We calculated the maximum shift of a host atom and defect formation energy of 9 point defects in crystals that contain potassium. The method was SevenNet-0, and the program was SevenNet 0.13.0. The results are in the table.

| crystal | crystal structure | defect | max. shift of a host atom (Å) | defect formation energy (eV) |
|---|---|---|---|---|
| K2TaNbO6 | Fm-3m | Ta-on-Nb antisite, cell of 40 atoms | 0.0 | -1.170 |
| KLaTe2 | R-3m | K interstitial, cell of 29 atoms | 0.5 | 0.082 |
| KAgMo2C2 | P-6m2 | C vacancy, cell of 23 atoms | 0.2 | 0.946 |
| K3Ta2NbO9 | P4/mmm | Nb-on-Ta antisite, cell of 30 atoms | 0.1 | 1.146 |
| KNa4Cl5 | Immm | H interstitial, cell of 31 atoms | 0.2 | 2.236 |
| KCl | rock salt | K interstitial, cell of 33 atoms | 0.5 | 3.964 |
| KNbO3 | P4mm | O vacancy (6-fold site), cell of 29 atoms | 0.5 | 4.090 |
| K2SnO3 | Pnma | Sn vacancy, cell of 23 atoms | 1.8 | 7.827 |
| KLiTa2O6 | C2 | Ta vacancy (site 2 of 2), cell of 29 atoms | 0.6 | 14.648 |

The Sn vacancy in K2SnO3 had the largest maximum shift of a host atom in the table, 1.8 Å. The Ta-on-Nb antisite in K2TaNbO6 had the smallest, 0.0 Å. A higher defect formation energy generally went with a larger maximum shift of a host atom. This was a tendency, not a strict rule. Compare the H interstitial in KNa4Cl5 with the K interstitial in KLaTe2. The defect formation energy of the H interstitial in KNa4Cl5 was 2.236 eV, that of the K interstitial in KLaTe2 was 0.082 eV. The maximum shift of a host atom came to 0.2 Å and 0.5 Å. So the maximum shift of a host atom of the H interstitial in KNa4Cl5 was smaller, against the tendency.

The defects were neutral. Their energies were taken for atoms exchanged with the pure elements.